**Crystals that contain nitrogen: density and mean nearest-neighbour distance**

Calculations with r2SCAN in VASP provide the density and mean nearest-neighbour distance of the 8 crystals that contain nitrogen gathered in the table below. The mean atomic mass is listed alongside the calculated values, although it follows simply from the composition given by the formula.

| crystal | structure | density (g/cm³) | mean atomic mass (u) | mean nearest-neighbour distance (Å) |
|---|---|---|---|---|
| LiNO3 | R-3c | 2.45 | 13.8 | 1.4308 |
| AlB3N4 | P-4m2 | 3.46 | 14.4 | 1.6264 |
| Sc3Si2N3O4 | I-4m2 | 4.34 | 24.8 | 1.9143 |
| Ba2BeN2 | I4/mmm | 5.07 | 62.3 | 2.0037 |
| Y3InN4 | Cmmm | 6.40 | 54.7 | 2.4000 |
| TiNb4CN4 | C2/m | 7.61 | 48.8 | 2.1553 |
| Zr3HfC2N2 | Cmmm | 8.43 | 63.0 | 2.3018 |
| Zr2Hf2N3 | R3m | 10.22 | 83.1 | 2.2590 |

The highest density in the table belongs to Zr2Hf2N3 and the lowest to LiNO3, the two values being 10.22 g/cm³ and 2.45 g/cm³. Comparing the density with the mean atomic mass, one finds that the two mostly rise together, a higher density going with a higher mean atomic mass in most of the table. A departure from this tendency is seen for TiNb4CN4 and Ba2BeN2. Of the two, TiNb4CN4 has the higher density, 7.61 g/cm³ compared with 5.07 g/cm³, whereas its mean atomic mass, 48.8 u, is lower than the 62.3 u of Ba2BeN2. The comparison between Ba2BeN2 and TiNb4CN4 shows that heavier atoms do not by themselves mean a higher density. Each atom in Ba2BeN2 occupies 20.4 Å³, in TiNb4CN4 only 10.6 Å³, and since density is mean atomic mass divided by volume per atom, this larger volume makes Ba2BeN2 the less dense of the two.